We calculated the densities of states near the Fermi level of 7 crystals that contain aluminium with LDA, using SIESTA, and the results are collected in the table. The crystal structures were relaxed beforehand with PBEsol. Unlike the other columns, the mean atomic mass needs no calculation beyond the chemical formula.

```
crystal    structure  DOS within 0.2 eV of the Fermi level (states/eV per atom)  mean atomic mass (u)
MgAl2Cu         Cmcm                                                       0.28                 35.45
Al3NiPtRh       P4mm                                                       0.37                 72.94
TiAl2           Cmmm                                                       0.44                 33.94
Al5Rh           Amm2                                                       0.40                 39.64
Al3Pt2         P-3m1                                                       0.17                 94.22
AlCu          P4/mmm                                                       0.35                 45.26
Al4Co           I4/m                                                       0.48                 33.37
```

Of all the crystals listed, Al4Co has the highest density of states near the Fermi level (0.48 states/eV per atom) and Al3Pt2 the lowest (0.17 states/eV per atom). The density of states near the Fermi level and the mean atomic mass tend to run against each other. Where the density of states near the Fermi level is higher, the mean atomic mass is mostly lower. Al3NiPtRh does not fit this tendency: its density of states near the Fermi level is higher than that of MgAl2Cu (0.37 states/eV per atom against 0.28 states/eV per atom), yet its mean atomic mass is higher (72.94 u against 35.45 u).